Minimum direct gap and density for a set of crystals of space group I-4m2

Below are the minimum direct gap and density of 11 crystals of space group I-4m2. The values are results of PBE+D3 calculations carried out with CP2K 2026.2.

| crystal | minimum direct gap (eV) | density (g/cm³) |
|---|---|---|
| Al2GaAs2P | 1.3 | 3.765 |
| Al2InP2N | 0.3 | 3.796 |
| Ga4InP5 | 1.2 | 4.203 |
| Al3Ga4As6P | 0.9 | 4.337 |
| AlGa2SbAs2 | 0.2 | 4.783 |
| Ga3As2P | 0.6 | 4.807 |
| MgZn2Te3 | 1.5 | 4.884 |
| MgCd2Te3 | 1.2 | 5.016 |
| Ge2CO2 | 1.4 | 5.080 |
| Ga4InN5 | 0.9 | 6.163 |
| MgHg2Te3 | 0.3 | 6.373 |

With 1.5 eV, MgZn2Te3 has the largest minimum direct gap in the table, while AlGa2SbAs2 has the smallest, 0.2 eV. Comparing the minimum direct gap with the density for these crystals gives no clear relation. In the series MgZn2Te3 1.5 eV, MgCd2Te3 1.2 eV, MgHg2Te3 0.3 eV, one element is replaced by the next one down its group, and the minimum direct gap decreases at every step.